The mean nearest-neighbour distance and minimum optical phonon frequency of crystals of four elements

This table covers 15 crystals of four elements. Their mean nearest-neighbour distance and minimum optical phonon frequency were obtained from calculations with MACE-MPA-0 in MACE.

```
crystal      structure  mean nearest-neighbour distance (Å)  min. optical phonon at Γ (cm⁻¹)
CaGe2PbO6       P4/mmm                                2.080                          −104.71
Ba4BiPSe          I4mm                                3.130                           −62.33
ZrCoSi2Ge2          C2                                2.607                           −73.62
ZrTi2Pb3O9        Cmm2                                2.022                            52.23
Ca2TiTaO6         I4/m                                2.095                          −127.11
Ba3CaN2O        P4/mmm                                2.542                           −34.37
TaW3C2N2          Pmm2                                2.177                            92.21
Mg2Co3Cu3C2      P-4m2                                2.065                            64.62
MnZnAlCu          P4mm                                2.600                           130.91
NbInPb2O6       P4/mmm                                2.185                          −224.31
MgZn8CdO10        P3m1                                2.011                            27.68
K2MgSnO4         F-43m                                2.367                          −168.40
GaInBi2O6        P-3m1                                2.244                          −241.77
Sr4NbRhO8         C2/m                                2.153                            56.43
Ga5Sb2As2P          Cm                                2.489                            50.07
```

The minimum optical phonon frequency is highest for MnZnAlCu, with 130.91 cm⁻¹, and lowest for GaInBi2O6, with −241.77 cm⁻¹. The table shows no clear relation between the mean nearest-neighbour distance and the minimum optical phonon frequency. Averaged over the 9 crystals that contain oxygen, the minimum optical phonon frequency is −84.93 cm⁻¹, compared with 33.64 cm⁻¹ for the remaining entries. Following common practice, the table gives imaginary phonon frequencies as negative numbers. A structure with such a frequency is not stable in the form shown. Calculations of this kind do not establish whether all of these crystals can be synthesized, and some of them exist only as theoretical structures.